Computed Poisson's ratio, maximum zone-centre phonon frequency without LO shift and elastic constant C12 for crystals that contain lithium

For 8 crystals that contain lithium, the Poisson's ratio, maximum zone-centre phonon frequency without LO shift and elastic constant C12 were computed with MACE-MPA-0 using MACE, and the results are given in the table.

| crystal | structure | Poisson's ratio | max. phonon at Γ, no LO shift (cm⁻¹) | C12 (GPa) |
|---|---|---|---|---|
| Na3LiBr4 | P-43m | 0.43 | 256 | 14 |
| LiYO2 | P6_3/mmc | 0.39 | 859 | 51 |
| Li2MnSnS4 | I-42m | 0.31 | 372 | 40 |
| Li6SeC | P-6m2 | 0.31 | 524 | 49 |
| LiGa3As2Se2 | P-4m2 | 0.28 | 350 | 15 |
| Li6ZnCl8 | Fm-3m | 0.27 | 386 | 23 |
| Li2Ta2CdO7 | I4/mmm | 0.27 | 762 | 84 |
| LiTaO2 | P6_3/mmc | 0.26 | 574 | 130 |

As a rule, though with some exceptions, the elastic constant C12 is higher for crystals whose maximum zone-centre phonon frequency without LO shift is higher. Compared with LiTaO2, LiYO2 has a higher maximum zone-centre phonon frequency without LO shift (859 cm⁻¹ versus 574 cm⁻¹) but a lower elastic constant C12 (51 GPa versus 130 GPa), contrary to the general pattern.